## Crystals of space group Pmm2 that contain gold: calculated lattice parameter a and density

We calculated the lattice parameter a and density of 8 crystals of space group Pmm2 that contain gold with PBEsol, using CP2K 2026.2, and the results are collected in the table. The column for mean atomic mass is determined by the formula alone, not by the calculations.

| crystal | a (Å) | mean atomic mass (u) | density (g/cm³) |
|---|---|---|---|
| AuSn2PO6 | 4.024 | 56 | 6.658 |
| AuSn2AsO6 | 4.033 | 61 | 7.079 |
| AuSn2BiO6 | 4.088 | 74 | 8.541 |
| Cu5AuSn2 | 4.250 | 94 | 10.249 |
| InAu3 | 3.305 | 176 | 16.186 |
| AgAu3 | 2.847 | 175 | 17.179 |
| CuAu3 | 2.866 | 164 | 17.184 |
| Au3Pd | 2.853 | 174 | 17.658 |

The lattice parameter a and the density tend to run against each other. Where the lattice parameter a is larger, the density is mostly lower. One exception is Cu5AuSn2 compared with AuSn2PO6. Although the lattice parameter a of Cu5AuSn2 is larger, at 4.250 Å against 4.024 Å, its density of 10.249 g/cm³ is higher than the 6.658 g/cm³ of AuSn2PO6. Averaged over the 4 crystals that contain tin, the lattice parameter a comes to 4.099 Å. For the remaining crystals the mean is 2.968 Å.